## Substitution energy, change in volume per atom, density of states near the Fermi level and distance to the site's neighbours across chlorine-doped crystals

Below are substitution energy, change in volume per atom, density of states near the Fermi level and distance to the site's neighbours of 10 chlorine-doped crystals. All values come from r2SCAN calculations in VASP.

| crystal | crystal structure | defect | substitution energy (eV) | change in volume (%) | DOS within 0.4 eV of the Fermi level (states/eV per atom) | mean distance to neighbours (Å) |
|---|---|---|---|---|---|---|
| TaWO4 | Cmmm | Cl-doped, cell of 24 atoms | 4.423 | 4.064 | 0.44 | 2.358 |
| Zr2NbCN2 | Imm2 | Cl-doped, cell of 30 atoms | 3.821 | 3.478 | 0.34 | 2.550 |
| Nb2SnC | P6_3/mmc | Cl-doped, cell of 32 atoms | 3.461 | 2.252 | 0.52 | 2.392 |
| Ta3NbC4 | P-6m2 | Cl-doped, cell of 32 atoms | 3.080 | 3.655 | 0.36 | 2.575 |
| YS | rock salt | Cl-doped, cell of 32 atoms | 1.782 | 0.286 | 0.46 | 2.904 |
| Zr2CN | R-3m | Cl-doped, cell of 32 atoms | 1.275 | 2.265 | 0.26 | 2.542 |
| Zr3TiC4 | Pm-3m | Cl-doped, cell of 32 atoms | 0.445 | 2.476 | 0.21 | 2.486 |
| PtBiTe | P2_13 | Cl-doped, cell of 24 atoms | 0.164 | -0.126 | 0.40 | 2.863 |
| In2TeSe | R-3m | Cl-doped, cell of 28 atoms | -0.272 | 1.520 | 0.45 | 3.110 |
| In2PTe | R-3m | Cl-doped, cell of 28 atoms | -1.109 | 2.428 | 0.26 | 3.059 |

Where the substitution energy is higher, the distance to the site's neighbours is mostly smaller. The trend does not hold for Cl-doped Ta3NbC4 and Cl-doped Zr3TiC4. With 3.080 eV against 0.445 eV, the substitution energy of Cl-doped Ta3NbC4 is higher, while its distance to the site's neighbours, 2.575 Å against 2.486 Å, is larger. Of the crystals listed, Cl-doped In2TeSe has the largest distance to the site's neighbours (3.110 Å) and Cl-doped TaWO4 the smallest distance to the site's neighbours (2.358 Å).

All defects are neutral. Their energies refer to exchange of atoms with the pure elements.